For 8 films that contain rhodium, the table lists the work function and maximum atomic spin moment as computed with PBE. I ran all calculations in GPAW 26.7.0. For the crystal structures, I relied on a prior relaxation performed with PBEsol.

| crystal | crystal structure | film | work function (eV) | max. spin moment of an atom (μB) |
|---|---|---|---|---|
| FeRh(110) | – | 8 Å, Fe at the surface | 4.79 | 3.14 |
| CoRh(11-20) | R-3m | 6.5 Å | 4.47 | 1.95 |
| Co2PtRh(001) | – | 9 Å, Rh at the surface | 4.88 | 1.93 |
| MnRh2Re(110) | – | 8 Å, Re at the surface | 5.08 | 2.83 |
| Co4Pt2Rh3(001) | – | 12 Å, Pt at the surface | 5.31 | 1.76 |
| MnRh(110) | – | 8 Å, Mn at the surface | 4.57 | 3.61 |
| Co2Rh(001) | – | 12 Å, Co at the surface | 4.34 | 1.80 |
| TiFeRh2(110) | – | 8 Å, Ti at the surface | 4.45 | 2.93 |

The maximum atomic spin moment ranges from 1.76 μB for Co4Pt2Rh3(001) to 3.61 μB for MnRh(110). Within this table, the maximum atomic spin moment and the work function appear to be unrelated. I find a mean maximum atomic spin moment of 1.86 μB for the 4 crystals that contain cobalt, and of 3.13 μB for all others.